Below are the formation energy and static permittivity of 9 crystals that contain nitrogen. All values were calculated with PBEsol, using VASP 6.6.1.

| crystal | structure | formation energy (eV/atom) | static relative permittivity |
|---|---|---|---|
| AlNO4 | P2_1 | −1.1132 | 6.28 |
| AlGaB2N4 | R3m | −0.8482 | 10.35 |
| CuAg2Se2C3SN3 | Cm | 0.3053 | 6.21 |
| SrZnNF | P4/nmm | −1.6123 | 32.30 |
| Ge2SiN4 | I-42d | −0.5038 | 11.05 |
| SrCaNF | R3m | −2.0156 | 21.29 |
| CaCN2 | I-42d | −0.7843 | 6.15 |
| Hf2SN2 | Immm | −1.8477 | 25.54 |
| Si5GeN8 | R-3m | −0.9653 | 13.26 |

In the table, CuAg2Se2C3SN3 has the highest formation energy, at 0.3053 eV/atom, and SrCaNF has the lowest formation energy, at −2.0156 eV/atom. The formation energy tends to fall as the static permittivity rises. Compare SrZnNF with SrCaNF: the static permittivity is 32.30 and 21.29, so SrZnNF has the higher static permittivity. The formation energy of SrZnNF (−1.6123 eV/atom) is nevertheless higher than that of SrCaNF (−2.0156 eV/atom). The same deviation also occurs for Ge2SiN4 and AlNO4. With 11.05, Ge2SiN4 has the higher static permittivity of the two (AlNO4: 6.28), yet its formation energy of −0.5038 eV/atom is higher than the −1.1132 eV/atom of AlNO4.